### Density, mean nearest-neighbour distance and formation energy of crystals of space group I-4m2

The following 6 crystals of space group I-4m2 were calculated with PET-MAD-S 1.6 in UPET 0.3.1, and the table reports their density, mean nearest-neighbour distance and formation energy. Unlike the other columns, the mean atomic mass is obtained from the formula rather than from the calculations.

| crystal | density (g/cm³) | mean atomic mass (u) | mean nearest-neighbour distance (Å) | formation energy (eV/atom) |
|---|---|---|---|---|
| MgCd2S3 | 3.9 | 58 | 2.50 | −1.1112 |
| Mg3Hg2Te5 | 5.4 | 111 | 2.81 | −0.7352 |
| Ga2InSb3 | 5.5 | 103 | 2.70 | −0.2219 |
| GaPbBiTe4 | 6.8 | 142 | 2.94 | −0.1536 |
| AlCuAg2 | 8.4 | 77 | 2.76 | −0.0062 |
| GaSb2AsP2 | 4.7 | 75 | 2.54 | 0.2046 |

Crystals with a larger mean nearest-neighbour distance tend to have a higher mean atomic mass as well, although the trend is not without exceptions. One departure concerns AlCuAg2 and Ga2InSb3. The mean nearest-neighbour distance is 2.76 Å for AlCuAg2 and 2.70 Å for Ga2InSb3, while the mean atomic mass is 77 u and 103 u respectively, so the mean atomic mass of AlCuAg2 is lower despite the larger mean nearest-neighbour distance. The mean nearest-neighbour distances range from 2.50 Å for MgCd2S3 to 2.94 Å for GaPbBiTe4.